### Exercise on crystals with the cubic Laves structure: lattice parameter a and density of states near the Fermi level

The table below lists the lattice parameter a and density of states near the Fermi level of 9 crystals with the cubic Laves structure, all calculated with PBEsol in VASP 6.6.1.

```
crystal,a (Å),DOS within 0.2 eV of the Fermi level (states/eV per atom)
Au2Sb,7.8533,0.271
Au2As,7.6738,0.255
MgAl2,7.6299,0.363
Au2P,7.6013,0.259
TiW2,7.4061,0.438
LiPt2,7.3460,0.368
ThFe2,7.2465,1.353
ThCo2,7.1155,1.167
BeCu2,6.5514,0.485
```

No crystal in the table exceeds ThFe2 in density of states near the Fermi level (1.353 states/eV per atom), and none falls below Au2As (0.255 states/eV per atom). Crystals with a larger lattice parameter a mostly have a lower density of states near the Fermi level, although this is a tendency rather than a strict rule. Compare ThFe2 with BeCu2. Although ThFe2 has the larger lattice parameter a of the two (7.2465 Å against 6.5514 Å), its density of states near the Fermi level of 1.353 states/eV per atom is higher than the 0.485 states/eV per atom of BeCu2. Split the table into the 3 crystals that contain gold and the rest. The mean density of states near the Fermi level is 0.262 states/eV per atom in the first group and 0.696 states/eV per atom in the second.